Let me start with what is in the table: 11 crystals of space group R3m and their bulk modulus, shear modulus and effective electron mass, each value from a CP2K calculation with PBE+D3.

```
crystal  bulk modulus (GPa)  shear modulus (GPa)  electron mass (mₑ)
HgPbSe2                25.0                  4.2                0.90
Sb2Te2S                38.5                 23.0                0.52
Al2AsP                 76.8                 44.5                0.34
AlBSbAs                77.4                 55.2                0.33
GaBP2                 106.6                 81.3                0.32
GaBSbAs                75.5                 57.2                0.31
ZnSiN2                168.6                 88.3                0.24
AuSbSeS                45.6                  5.7                0.22
BiSb3S6                33.0                 22.3                0.19
In2SeS                 28.3                 15.5                0.10
Al2SbAs                59.0                 34.8                0.09
```

If we look down the effective electron mass column, HgPbSe2 has the largest effective electron mass, 0.90 mₑ, while Al2SbAs has the smallest effective electron mass, 0.09 mₑ. Knowing the bulk modulus of one of these crystals wouldn't let us guess its effective electron mass with any confidence.